I computed the maximum atomic spin moment and density of states near the Fermi level for 20 crystals that contain iron with PW91, using SIESTA 5.4.2, and collect the results in the following table. The structures used here had already been relaxed with PBEsol.

\begin{tabular}{lrrr}
\hline
crystal & structure & max. spin moment of an atom (μB) & DOS within 0.2 eV of the Fermi level (states/eV per atom) \\
\hline
Fe2Co3Ni3 & R-3m & 2.7 & 1.385 \\
MnFeCoNi & Pmmm & 1.8 & 1.323 \\
FeCoNi6 & P4/mmm & 2.9 & 1.244 \\
FeNi3 & R-3m & 2.6 & 1.134 \\
FeCoPt & P3m1 & 2.8 & 1.133 \\
Fe2Co3Pt3 & R-3m & 3.0 & 0.969 \\
Fe2CoNi & Pmmm & 2.6 & 0.927 \\
La2VFeS6 & Fm-3m & 2.4 & 0.835 \\
FeNi & R-3m & 2.5 & 0.819 \\
FeCoNi2 & Pmmm & 2.7 & 0.814 \\
CdFe4P4S & I4/mmm & 1.1 & 0.727 \\
FePd3 & Cu3Au type & 3.4 & 0.721 \\
FeCoNiPd & Pmmm & 2.9 & 0.716 \\
Fe3CoB4 & Pm & 1.3 & 0.670 \\
MnFeNiPd & P4mm & 3.7 & 0.647 \\
Fe2CoNi4Pd & Pmmm & 2.8 & 0.601 \\
ScFeBC & P4mm & 1.6 & 0.562 \\
LaFeO3 & cubic perovskite & 2.6 & 0.443 \\
FeHSe2 & Pnnm & 0.8 & 0.379 \\
BiFeO3 & P4mm & 3.9 & 0.170 \\
\hline
\end{tabular}

Sorting the crystals by maximum atomic spin moment does not bring their density of states near the Fermi level into any recognisable order. I average the density of states near the Fermi level separately: 0.978 states/eV per atom for the 10 crystals that contain cobalt, and 0.644 states/eV per atom for the rest.